Surface energy and mean nearest-neighbour distance of films with (010) faces that contain tellurium

The table below lists surface energy and mean nearest-neighbour distance for 20 films with (010) faces that contain tellurium, calculated with MACE-MPA-0 in MACE 0.3.16.

| crystal | crystal structure | film | surface energy (J/m²) | mean nearest-neighbour distance (Å) |
|---|---|---|---|---|
| IrTe2(010) | C2/m | 8.0 Å | 0.8 | 2.5774 |
| Ni3Te2(010) | P2_1/m | 3.8 Å | 0.7 | 2.4426 |
| ZnBe3TeSe2S(010) | Cm | 15.2 Å | 0.5 | 2.2279 |
| NbTe2(010) | C2/m | 7.2 Å | 0.5 | 2.7031 |
| TeO2(010) | P2_12_12_1 | 5.1 Å | 0.3 | 1.8710 |
| Zn4CdTeS4(010) | R3m | 6.0 Å | 0.3 | 2.3651 |
| Cu2GeTe3(010) | Imm2 | 6.3 Å | 0.2 | 2.5406 |
| FeTeS(010) | P2_1/c | 11.8 Å | 0.2 | 2.2929 |
| MgCd4Te4S(010) | Cm | 6.9 Å | 0.2 | 2.6960 |
| In2Te2S(010) | Cm | 4.3 Å | 0.2 | 2.5643 |
| Ge3TeSeS(010) | Cm | 4.0 Å | 0.2 | 2.4624 |
| Sn3Te2Se(010) | C2/m | 13.1 Å | 0.2 | 2.9213 |
| CuTe2Br(010) | P2_1/c | 7.2 Å | 0.2 | 2.4984 |
| TlAgTe(010) | Pnma | 4.8 Å | 0.1 | 2.8785 |
| Sn3Te2(010) | P2_1/m | 4.0 Å | 0.1 | 2.9512 |
| Cd2Hg3Te3Se2(010) | Cm | 9.2 Å | 0.1 | 2.7112 |
| ZnCdHgTe3(010) | Imm2 | 4.6 Å | 0.1 | 2.7149 |
| ZnHg2Te3(010) | Imm2 | 13.7 Å | 0.1 | 2.7398 |
| Ge2Sb2Te5(010) | Cm | 6.1 Å | 0.1 | 2.7898 |
| Ge2BiSbTe5(010) | Cm | 6.1 Å | 0.1 | 2.8270 |

The largest mean nearest-neighbour distance in the table is that of Sn3Te2(010), at 2.9512 Å, and the smallest is that of TeO2(010), at 1.8710 Å. A larger mean nearest-neighbour distance mostly goes together with a lower surface energy in this table. IrTe2(010) and FeTeS(010) do not follow the tendency. The mean nearest-neighbour distance is 2.5774 Å for IrTe2(010) and 2.2929 Å for FeTeS(010), so larger for IrTe2(010), while the surface energy of IrTe2(010) (0.8 J/m²) is higher than that of FeTeS(010) (0.2 J/m²). NbTe2(010) and Ge3TeSeS(010) form a further pair that does not follow the tendency. For NbTe2(010) the mean nearest-neighbour distance is 2.7031 Å and for Ge3TeSeS(010) it is 2.4624 Å, so the mean nearest-neighbour distance of NbTe2(010) is larger. The surface energy of NbTe2(010), 0.5 J/m², is still higher than that of Ge3TeSeS(010), 0.2 J/m². With a mean nearest-neighbour distance of 2.5774 Å, IrTe2(010) is close to In2Te2S(010) (2.5643 Å). The surface energy of the two is nonetheless quite different, 0.8 J/m² for IrTe2(010) and 0.2 J/m² for In2Te2S(010).